### Computed basal-plane product of resistivity and mean free path and minimum optical phonon frequency, crystals of space group P4/mmm

The table lists basal-plane product of resistivity and mean free path and minimum optical phonon frequency for 16 crystals of space group P4/mmm, calculated with PBEsol in VASP.

| crystal | basal-plane product of resistivity and mean free path (×10⁻¹⁶ Ω m²) | min. optical phonon at Γ (cm⁻¹) |
|---|---|---|
| InAg2Au | 8.754 | 76 |
| AlNi2Cu | 22.794 | 184 |
| Co2IrRu | 4.520 | 150 |
| Ti3Cu2Mo | 8.014 | 97 |
| Ta2VMo3 | 6.432 | 67 |
| MnPt | 12.162 | 182 |
| In4NiAu | 10.276 | 75 |
| Y3Zn2Au | 14.132 | 65 |
| Al2CoAg | 12.299 | 91 |
| PdRu | 4.539 | 165 |
| ZrSiC2 | 16.439 | -376 |
| CuMo | 4.801 | 166 |
| TaAl3 | 9.581 | 78 |
| Nb3AlRu2 | 8.182 | 91 |
| WMoSi4 | 55.657 | 163 |
| TaCoRu2 | 5.650 | 127 |

The minimum optical phonon frequency and the basal-plane product of resistivity and mean free path show no clear relation in this table. The minimum optical phonon frequency is highest for AlNi2Cu and lowest for ZrSiC2, at 184 cm⁻¹ and -376 cm⁻¹. For PdRu and WMoSi4 the minimum optical phonon frequency is close, 165 cm⁻¹ against 163 cm⁻¹, while the basal-plane product of resistivity and mean free path clearly differs, 4.539 ×10⁻¹⁶ Ω m² against 55.657 ×10⁻¹⁶ Ω m².

Imaginary frequencies appear in the table as negative values, and their presence means the structure is not stable in this form.